### Elastic constant C33, Poisson's ratio and elastic constant C12 for a set of crystals that contain niobium

Calculated elastic constant C33, Poisson's ratio and elastic constant C12 are given for 12 crystals that contain niobium, using SevenNet-0 as implemented in SevenNet 0.13.0.

```
crystal     structure  C33 (GPa)  Poisson's ratio  C12 (GPa)
Ba2NbInO6      P4/mmm      195.2            0.266       84.3
Zr2NbMn8Al       P3m1      223.2            0.419      150.3
Ta3Nb          P4/mmm      223.7            0.473      193.3
TaNb4N5          R-3m      247.6            0.413      190.5
TaNb2VN4       P4/mmm      152.6            0.421      377.2
BaSrNb2O6      P4/mmm      301.4            0.319      102.9
HfTi2Nb2N5        R3m      324.1            0.346      197.7
NbW2CN2          P3m1      719.7            0.360      286.1
KLiNb2Se4       P-3m1      105.5            0.312       65.6
Sr3Hf2NbO9     P4/mmm      316.6            0.292       84.9
Nb2C        CdI2 type      323.5            0.370      150.7
NbC           WC type      593.4            0.302      123.5
```

Crystals with a higher elastic constant C12 tend to have a higher Poisson's ratio as well. For HfTi2Nb2N5 and Zr2NbMn8Al, the trend is reversed: 197.7 GPa against 150.3 GPa in elastic constant C12, but 0.346 against 0.419 in Poisson's ratio, so the Poisson's ratio of HfTi2Nb2N5 is lower. On average, elastic constant C12 is 262.9 GPa for the 4 crystals that contain nitrogen and 119.4 GPa for the rest.